**Calculated volume per atom, band gap and density for crystals of space group I-4m2 that contain sulfur**

We calculated the volume per atom, band gap and density of 11 crystals of space group I-4m2 that contain sulfur with PBE, using VASP 6.6.1. The results are shown in the table below.

```
crystal   volume per atom (Å³)  band gap (eV)  density (g/cm³)
Zr3S2                     21.8            0.0             5.15
Cd3Se2S                   28.6            0.6             5.10
Mg2ZnS3                   22.1            2.8             2.63
BeCdS4                    19.2            0.0             3.59
Zn2CdS3                   22.0            1.5             4.27
Be3Se2S                   16.4            2.7             3.67
Mg2CdS3                   24.0            2.4             2.96
ZnCd2S3                   23.9            1.2             4.46
Mg2Zn3S5                  21.3            2.4             3.15
Cd3SeS2                   27.4            0.8             4.84
MgCd2S3                   25.1            1.7             3.80
```

We can split the table into two groups. The 4 crystals that contain magnesium have an average band gap of 2.3 eV, and the other crystals average 1.0 eV. There is a tendency in the table: where the density is higher, the band gap is usually smaller. It is a tendency, not a strict law, so some crystals may not follow it. ZnCd2S3 does not follow this pattern. Its density of 4.46 g/cm³ is higher than the 3.59 g/cm³ of BeCdS4, yet its band gap, 1.2 eV, is larger than that of BeCdS4 (0.0 eV).